The table lists minimum direct gaps for 7 crystals of space group Cc, calculated with G0W0@PBE in VASP. The crystal structures were relaxed beforehand with r2SCAN. The mean atomic mass is not a calculated result. It follows from the formula.

| crystal | mean atomic mass (u) | minimum direct gap (eV) |
|---|---|---|
| LiAsSe2 | 59.95 | 1.253 |
| TiRuO3 | 39.39 | 1.404 |
| Ga3As2P | 65.00 | 1.714 |
| ZnInSiN3 | 41.72 | 2.983 |
| AlGaS3 | 38.58 | 3.676 |
| TiGeN2O | 32.90 | 4.469 |
| SiO2 | 20.03 | 8.822 |

In most cases, the larger the minimum direct gap, the lower the mean atomic mass. Ga3As2P and LiAsSe2 depart from this. The minimum direct gap of Ga3As2P is larger (1.714 eV against 1.253 eV), but its mean atomic mass is higher (65.00 u against 59.95 u). Minimum direct gap ranges from 1.253 eV for LiAsSe2 to 8.822 eV for SiO2. The mean minimum direct gap is 4.898 eV among the 3 crystals that contain oxygen and 2.406 eV among the others.